# Table of outward shift of the neighbours, density of states near the Fermi level and maximum shift of a host atom for point defects in crystals that contain sulfur

Listed below are 19 point defects in crystals that contain sulfur. Their outward shift of the neighbours, density of states near the Fermi level and maximum shift of a host atom were calculated in VASP 6.6.1 with rev-vdW-DF2.

| crystal | crystal structure | defect | mean outward shift of neighbours (Å) | DOS within 0.4 eV of the Fermi level (states/eV per atom) | max. shift of a host atom (Å) |
|---|---|---|---|---|---|
| ZrPtSe2S2 | P3m1 | Se-on-Pt antisite, cell of 24 atoms | 0.138 | 0.18 | 0.177 |
| ReMo3S8 | Pmm2 | S vacancy (site 4 of 4), cell of 23 atoms | 0.053 | 0.24 | 0.156 |
| TaMoSeS3 | P3m1 | Mo-on-S antisite (site 1 of 3), cell of 24 atoms | -0.157 | 0.24 | 0.157 |
| TaMo3Se4S4 | P3m1 | Se vacancy (site 1 of 4), cell of 35 atoms | -0.013 | 0.24 | 0.049 |
| TaWS4 | P-6m2 | S vacancy (next to 3 Ta), cell of 23 atoms | 0.152 | 0.25 | 0.323 |
| HfTiSe2S2 | P2/m | Se-on-S antisite, cell of 24 atoms | 0.038 | 0.25 | 0.040 |
| TiMoTe2S2 | P3m1 | Ti vacancy, cell of 23 atoms | 0.005 | 0.26 | 0.146 |
| TiMoSe2S2 | P3m1 | S vacancy (next to 3 Ti), cell of 23 atoms | 0.263 | 0.28 | 0.645 |
| Pt3TeSe4S | Cm | Te-on-Se antisite (site 4 of 4), cell of 27 atoms | 0.015 | 0.29 | 0.038 |
| Pt2TeSeS2 | P3m1 | S vacancy (site 2 of 2), cell of 23 atoms | 0.033 | 0.32 | 0.142 |
| TiPtS4 | P-3m1 | Pt vacancy, cell of 23 atoms | -0.119 | 0.41 | 0.632 |
| TaMoS4 | P-6m2 | Mo-on-S antisite (next to 3 Mo), cell of 24 atoms | -0.159 | 0.42 | 0.282 |
| HfWTe2S2 | P-6m2 | Te-on-S antisite, cell of 24 atoms | 0.116 | 0.46 | 0.144 |
| Nb2WMoS8 | Pmm2 | Mo-on-S antisite (site 2 of 4), cell of 24 atoms | -0.031 | 0.46 | 0.198 |
| TiMoS4 | R3m | Mo vacancy, cell of 23 atoms | 0.083 | 0.47 | 0.609 |
| NbWSe3S | P3m1 | Se vacancy (site 2 of 3), cell of 23 atoms | -0.050 | 0.47 | 0.062 |
| NbMoSe2S2 | P-6m2 | S-on-Mo antisite, cell of 24 atoms | 0.071 | 0.56 | 0.127 |
| NbW2MoS8 | Pmm2 | W vacancy (site 1 of 2), cell of 23 atoms | 0.029 | 0.59 | 0.095 |
| NiPtS2 | R3m | Ni-on-S antisite (next to 3 Ni), cell of 28 atoms | -0.143 | 0.60 | 0.206 |

The Ni-on-S antisite in NiPtS2 tops the table in density of states near the Fermi level with 0.60 states/eV per atom, and the Se-on-Pt antisite in ZrPtSe2S2 comes last with 0.18 states/eV per atom. Here, knowing outward shift of the neighbours says little about density of states near the Fermi level.